# Distance to the site's neighbours, change in volume per atom, substitution energy and maximum gap near the Fermi level of palladium-doped crystals

The table below gives distance to the site's neighbours, change in volume per atom, substitution energy and maximum gap near the Fermi level for 9 palladium-doped crystals, all calculated with PBEsol using the unnamed plane-wave code.

<table>
<tr><th>crystal</th><th>crystal structure</th><th>defect</th><th>mean distance to neighbours (Å)</th><th>change in volume (%)</th><th>substitution energy (eV)</th><th>max. gap near the Fermi level (eV)</th></tr>
<tr><td>BaSi2</td><td>Pnma</td><td>Pd-doped, cell of 24 atoms</td><td>2.528</td><td>-2.3</td><td>0.557</td><td>0.341</td></tr>
<tr><td>KY2CuS4</td><td>Cmcm</td><td>Pd-doped, cell of 32 atoms</td><td>2.408</td><td>0.4</td><td>0.733</td><td>0.737</td></tr>
<tr><td>In2O3</td><td>R-3c</td><td>Pd-doped, cell of 30 atoms</td><td>2.111</td><td>-0.8</td><td>3.929</td><td>0.767</td></tr>
<tr><td>SrTiO3</td><td>I4/mcm</td><td>Pd-doped, cell of 40 atoms</td><td>1.975</td><td>0.0</td><td>8.524</td><td>1.243</td></tr>
<tr><td>HfTiO4</td><td>I-4m2</td><td>Pd-doped, cell of 30 atoms</td><td>2.008</td><td>0.5</td><td>8.987</td><td>1.410</td></tr>
<tr><td>CaF2</td><td>fluorite</td><td>Pd-doped, cell of 24 atoms</td><td>2.345</td><td>0.0</td><td>9.492</td><td>3.433</td></tr>
<tr><td>ZrO2</td><td>P4_2/nmc</td><td>Pd-doped, cell of 48 atoms</td><td>2.006</td><td>0.5</td><td>10.390</td><td>1.880</td></tr>
<tr><td>Ta2O5</td><td>Cmmm</td><td>Pd-doped, cell of 28 atoms</td><td>1.961</td><td>-0.7</td><td>10.915</td><td>0.945</td></tr>
<tr><td>SiO2</td><td>P3_221</td><td>Pd-doped, cell of 54 atoms</td><td>1.904</td><td>1.6</td><td>11.193</td><td>3.361</td></tr>
</table>

Of all entries, Pd-doped SiO2 has the highest substitution energy, at 11.193 eV, and Pd-doped BaSi2 has the lowest, at 0.557 eV. On the whole, distance to the site's neighbours falls as substitution energy rises in this table, with some exceptions. Pd-doped CaF2 does not fit the trend. Compared with Pd-doped SrTiO3, its substitution energy is higher (9.492 eV against 8.524 eV), while its distance to the site's neighbours is larger (2.345 Å against 1.975 Å). The 6 crystals that contain oxygen have a mean substitution energy of 8.990 eV. The others average 3.594 eV. The defect energies assume neutral defects and atoms taken from or given to the pure elements.